## Computed transverse speed of sound and Fermi velocity of crystals of space group Pmm2

The table contains 9 crystals of space group Pmm2 together with their transverse speed of sound and Fermi velocity, which were calculated with PBE in VASP.

```
crystal,transverse speed of sound (km/s),mean Fermi velocity (×10⁵ m/s)
NiCuIrRu,2.9,3.000
TiVGe2,3.0,3.906
VNi2Si,2.9,2.604
CuIrW2,2.5,3.958
NiPdGe2,2.1,6.078
VWC2,4.2,2.914
InCdAg2,1.5,11.413
Al2CuAg,2.4,8.482
LiInTeO,1.6,4.469
```

Of all the crystals in the table, VWC2 had the highest transverse speed of sound (4.2 km/s), and InCdAg2 had the lowest transverse speed of sound (1.5 km/s). When the crystals were compared, those with a higher Fermi velocity mostly had a lower transverse speed of sound. This did not hold for Al2CuAg and LiInTeO. The Fermi velocity of Al2CuAg was higher, 8.482 ×10⁵ m/s against 4.469 ×10⁵ m/s, yet its transverse speed of sound was higher, 2.4 km/s against 1.6 km/s. The mean transverse speed of sound was 3.4 km/s for the 3 crystals that contain vanadium and 2.2 km/s for the remaining ones.